**Calculated mean nearest-neighbour distance, minimum optical phonon frequency and maximum zone-centre phonon frequency without LO shift: crystals of four elements**

The following 7 crystals of four elements are listed with their mean nearest-neighbour distance, minimum optical phonon frequency and maximum zone-centre phonon frequency without LO shift, as calculated in VASP with PBE.

| crystal | structure | mean nearest-neighbour distance (Å) | min. optical phonon at Γ (cm⁻¹) | max. phonon at Γ, no LO shift (cm⁻¹) |
|---|---|---|---|---|
| Na3YZnSe4 | P-43m | 2.72 | 18.1 | 252.81 |
| Al2InBi2As | Cm | 2.63 | 30.1 | 316.93 |
| La2BeP2Te | P-6m2 | 2.52 | 33.0 | 889.91 |
| HfTiCN | P3m1 | 2.24 | 188.3 | 704.77 |
| Sr2ScTaO6 | Pmm2 | 2.13 | -48.0 | 772.75 |
| ZrHfGeO6 | P3m1 | 2.12 | 36.3 | 578.74 |
| CdHBrO | P6_3mc | 1.79 | 17.2 | 3618.98 |

The largest mean nearest-neighbour distance belongs to Na3YZnSe4, at 2.72 Å. The smallest belongs to CdHBrO, at 1.79 Å. The table shows a tendency toward a smaller mean nearest-neighbour distance in crystals with a higher maximum zone-centre phonon frequency without LO shift. La2BeP2Te and ZrHfGeO6 depart from this. The maximum zone-centre phonon frequency without LO shift of La2BeP2Te is higher (889.91 cm⁻¹ against 578.74 cm⁻¹), but its mean nearest-neighbour distance is larger (2.52 Å against 2.12 Å).

Imaginary phonon frequencies appear in the table with a minus sign. A structure with such a frequency is not stable in the form computed.